Here we look at 13 crystals of space group C2/m. Their band gaps were calculated with mBJ in VASP 6.6.1 and are given in the table. The geometries were not relaxed in this step, but earlier with PBE. We list the mean atomic mass for reference. It is worked out from the formula, not from the calculations.

```
crystal     band gap (eV)  mean atomic mass (u)
Sr2MgB2O6            6.48                  28.8
ScAlO3               5.24                  24.0
LuAlO3               4.80                  50.0
Hf3SiO8              4.38                  57.6
Ga2O3                4.20                  37.5
Cd2As2O7             3.88                  44.2
HfTiO4               3.69                  48.4
In2O3                2.66                  55.5
ScInN2               2.63                  46.9
Sc2Al2InN5           2.12                  32.9
ScAlN2               1.86                  25.0
Sc6InN7              1.55                  34.5
HfPt2SnS8            1.35                  78.7
```

In this table the band gap and the mean atomic mass are not related in any clear way. Averaged over the 8 crystals that contain oxygen, the band gap is 4.42 eV. For the rest it is 1.90 eV.